Minimum optical phonon frequency, maximum zone-centre phonon frequency without LO shift and volume per atom for a set of crystals that contain platinum

I calculated minimum optical phonon frequency, maximum zone-centre phonon frequency without LO shift and volume per atom for 9 crystals that contain platinum with MACE-MPA-0, using MACE. The results are collected in the table below.

\begin{tabular}{lrrrr}
\hline
crystal & structure & min. optical phonon at Γ (cm⁻¹) & max. phonon at Γ, no LO shift (cm⁻¹) & volume per atom (Å³) \\
\hline
Fe4Ni7Pt5 & P-4m2 & 61.5 & 243 & 12.87 \\
PdPtRu3Si5 & P4mm & -79.9 & 400 & 13.36 \\
CoPt & WC type & 133.7 & 227 & 13.71 \\
VPt & Pmma & 75.8 & 217 & 14.32 \\
CoPt2RuSi8 & P4mm & 31.4 & 349 & 15.22 \\
Pt4Si3Ge & R3m & -66.6 & 303 & 15.34 \\
Ta4Al11Pt & C222 & 56.7 & 381 & 15.43 \\
PdPt3 & I4/mmm & 91.7 & 190 & 15.55 \\
ScGaAgPt & F-43m & 97.3 & 211 & 17.11 \\
\hline
\end{tabular}

Of all the crystals, PdPtRu3Si5 has the highest maximum zone-centre phonon frequency without LO shift, at 400 cm⁻¹, and PdPt3 has the lowest, at 190 cm⁻¹. Crystals with a higher maximum zone-centre phonon frequency without LO shift mostly have a lower minimum optical phonon frequency. CoPt and PdPt3 are an exception. CoPt has the higher maximum zone-centre phonon frequency without LO shift (227 cm⁻¹ against 190 cm⁻¹). Yet its minimum optical phonon frequency is higher, at 133.7 cm⁻¹ against 91.7 cm⁻¹. I separated the 3 crystals that contain silicon from the rest. Their mean maximum zone-centre phonon frequency without LO shift is 351 cm⁻¹, that of the rest 245 cm⁻¹. The table gives phonon frequencies. I have written imaginary ones as negative values, and each of them indicates that the structure is not stable in this arrangement.